## Calculated distance to the site's neighbours and gap between filled and empty levels for silicon-doped crystals that contain oxygen

Calculations with PBEsol, performed in GPAW 26.7.0, provide the distance to the site's neighbours and gap between filled and empty levels of the 8 silicon-doped crystals that contain oxygen tabulated below.

| crystal | crystal structure | defect | mean distance to neighbours (Å) | gap between filled and empty levels (eV) |
|---|---|---|---|---|
| TaBO4 | I4_1/amd | Si-doped, cell of 36 atoms | 1.6038 | 0.000 |
| BPO4 | I-4 | Si-doped, cell of 30 atoms | 1.6303 | 0.000 |
| CdAs2O6 | P-31m | Si-doped, cell of 27 atoms | 1.7950 | 0.000 |
| ZnGeO3 | R-3 | Si-doped, cell of 40 atoms | 1.8174 | 2.491 |
| GeO2 | P4_2/mnm | Si-doped, cell of 24 atoms | 1.8199 | 1.762 |
| MgZnGe2O6 | R3 | Si-doped, cell of 40 atoms | 1.8214 | 3.098 |
| GeSnO4 | Cmmm | Si-doped, cell of 24 atoms | 1.8418 | 1.204 |
| HfO2 | P2_1/c | Si-doped, cell of 24 atoms | 2.0298 | 4.030 |

The crystals Si-doped HfO2 and Si-doped TaBO4 mark the two ends of the range in distance to the site's neighbours, with 2.0298 Å and 1.6038 Å, respectively. As a rule, though not without exceptions, a larger gap between filled and empty levels is accompanied by a larger distance to the site's neighbours. A counterexample is provided by Si-doped ZnGeO3 and Si-doped GeSnO4. The former has the larger gap between filled and empty levels, 2.491 eV as opposed to 1.204 eV, but the smaller distance to the site's neighbours, 1.8174 Å as opposed to 1.8418 Å.